Calculated values of Poisson's ratio, phonon-limited resistivity at 300 K and Fermi velocity for crystals of space group P-6m2

The Poisson's ratio, phonon-limited resistivity at 300 K and Fermi velocity shown in the table for 15 crystals of space group P-6m2 are not measured but computed, using r2SCAN as implemented in the unnamed code.

| crystal | Poisson's ratio | resistivity from phonons at 300 K (μΩ cm) | mean Fermi velocity (×10⁵ m/s) |
|---|---|---|---|
| RhRu3 | 0.27 | 9 | 5.68 |
| Mo2AsP | 0.25 | 13 | 5.87 |
| CuIr3 | 0.31 | 16 | 4.18 |
| Mo2SiP | 0.25 | 18 | 4.50 |
| W2SiC | 0.25 | 20 | 5.15 |
| ZrHfN2 | 0.25 | 20 | 4.81 |
| Mo2SbP | 0.26 | 23 | 4.99 |
| Mo2SiC | 0.26 | 23 | 4.51 |
| Mo2GeC | 0.25 | 23 | 4.63 |
| ZrWC2 | 0.28 | 26 | 3.06 |
| ZrTaN2 | 0.26 | 28 | 4.59 |
| Mo2AlC | 0.27 | 29 | 3.67 |
| TiTaN2 | 0.27 | 33 | 3.82 |
| ZrVC2 | 0.34 | 35 | 4.15 |
| BaAlGa | 0.21 | 75 | 3.34 |

BaAlGa stands out with a phonon-limited resistivity at 300 K of 75 μΩ cm, the highest in the table, while the phonon-limited resistivity at 300 K of RhRu3, at 9 μΩ cm, is the lowest. If we order the crystals by Fermi velocity, we see that those with a higher Fermi velocity mostly have a lower phonon-limited resistivity at 300 K, though not in every case. Compare Mo2SbP with CuIr3: Mo2SbP has the higher Fermi velocity, 4.99 ×10⁵ m/s against 4.18 ×10⁵ m/s, while its phonon-limited resistivity at 300 K of 23 μΩ cm is higher than the 16 μΩ cm of CuIr3.